Computed densities of states near the Fermi level for a set of crystals of space group I422

The table below lists the densities of states near the Fermi level of 7 crystals of space group I422, as calculated with PBEsol in VASP. The crystal structures used here had previously been relaxed with PBE. Mean atomic masses were derived from the formulas and are not outputs of the calculations.

<table>
<tr><th>crystal</th><th>mean atomic mass (u)</th><th>DOS within 0.2 eV of the Fermi level (states/eV per atom)</th></tr>
<tr><td>AgAuPb4</td><td>189</td><td>0.383</td></tr>
<tr><td>In4CuAu</td><td>120</td><td>0.402</td></tr>
<tr><td>In4CuAg</td><td>105</td><td>0.415</td></tr>
<tr><td>In4CuPd</td><td>105</td><td>0.418</td></tr>
<tr><td>AuRhPb4</td><td>188</td><td>0.537</td></tr>
<tr><td>NiAuPb4</td><td>181</td><td>0.559</td></tr>
<tr><td>CoAuPb4</td><td>181</td><td>0.845</td></tr>
</table>

- When the mean atomic mass is compared with the density of states near the Fermi level across the table, no systematic trend emerges.
- The densities of states near the Fermi level range from 0.383 states/eV per atom for AgAuPb4 to 0.845 states/eV per atom for CoAuPb4.
- The 4 crystals that contain lead have a mean density of states near the Fermi level of 0.581 states/eV per atom, against 0.412 states/eV per atom for the rest.